## Results for crystals of space group Im-3m: bulk modulus, mean nearest-neighbour distance and formation energy

For 6 crystals of space group Im-3m, I calculated the bulk modulus, mean nearest-neighbour distance and formation energy with PBEsol as implemented in VASP. The results are collected in the following table. Note on the mean atomic mass: it follows from the formula and does not depend on the calculations.

```json
[
  {"crystal": "Al4Ni3Ru", "bulk modulus (GPa)": 185.3, "mean nearest-neighbour distance (Å)": 2.507, "mean atomic mass (u)": 48, "formation energy (eV/atom)": -0.69},
  {"crystal": "AlRu4Si3", "bulk modulus (GPa)": 266.1, "mean nearest-neighbour distance (Å)": 2.527, "mean atomic mass (u)": 64, "formation energy (eV/atom)": -0.74},
  {"crystal": "LiSc3Pd4", "bulk modulus (GPa)": 111.3, "mean nearest-neighbour distance (Å)": 2.778, "mean atomic mass (u)": 71, "formation energy (eV/atom)": -0.77},
  {"crystal": "Mg3CdAg4", "bulk modulus (GPa)": 79.3, "mean nearest-neighbour distance (Å)": 2.848, "mean atomic mass (u)": 77, "formation energy (eV/atom)": -0.21},
  {"crystal": "Sc4CuAg3", "bulk modulus (GPa)": 93.0, "mean nearest-neighbour distance (Å)": 2.898, "mean atomic mass (u)": 71, "formation energy (eV/atom)": -0.27},
  {"crystal": "Te3Se", "bulk modulus (GPa)": 63.3, "mean nearest-neighbour distance (Å)": 3.066, "mean atomic mass (u)": 115, "formation energy (eV/atom)": 0.05}
]
```

- Crystals with a higher bulk modulus tend to have a lower formation energy, although the trend is not without exceptions.
- The tendency does not hold for Al4Ni3Ru and LiSc3Pd4. The bulk modulus of Al4Ni3Ru is higher (185.3 GPa, against 111.3 GPa for LiSc3Pd4). Its formation energy is higher (-0.69 eV/atom, against -0.77 eV/atom).
- The formation energy ranges from -0.77 eV/atom for LiSc3Pd4 to 0.05 eV/atom for Te3Se.